### Density of states near the Fermi level and Fermi velocity of crystals of space group Immm

This table covers 10 crystals of space group Immm. It gives their density of states near the Fermi level and Fermi velocity, calculated with r2SCAN. The program was VASP. The crystal structures were relaxed beforehand with a different method, PBEsol. Unlike the other columns, the mean atomic mass follows from the formula.

| crystal | DOS within 0.2 eV of the Fermi level (states/eV per atom) | mean Fermi velocity (×10⁵ m/s) | mean atomic mass (u) |
|---|---|---|---|
| TaVSi2 | 0.53 | 5.943 | 72.02 |
| TiGe2 | 0.50 | 6.168 | 64.38 |
| MnFe2Co | 0.76 | 3.378 | 56.39 |
| Ta2WMo | 0.70 | 5.981 | 160.42 |
| InSb | 0.37 | 13.210 | 118.29 |
| TiVSi2 | 0.56 | 4.577 | 38.74 |
| VNi2 | 0.81 | 3.653 | 56.11 |
| Cu2Pt | 0.38 | 6.952 | 107.39 |
| NbPd2 | 0.57 | 5.977 | 101.92 |
| HfTaSi2 | 0.37 | 6.862 | 103.90 |

There is a negative tendency. Where the Fermi velocity is higher, the density of states near the Fermi level is mostly lower. Not every pair fits. For Ta2WMo the Fermi velocity is 5.981 ×10⁵ m/s and the density of states near the Fermi level is 0.70 states/eV per atom. For TaVSi2 they are 5.943 ×10⁵ m/s and 0.53 states/eV per atom. The density of states near the Fermi level of Ta2WMo is higher, although its Fermi velocity is higher. The highest Fermi velocity belongs to InSb, at 13.210 ×10⁵ m/s. The lowest Fermi velocity belongs to MnFe2Co, at 3.378 ×10⁵ m/s.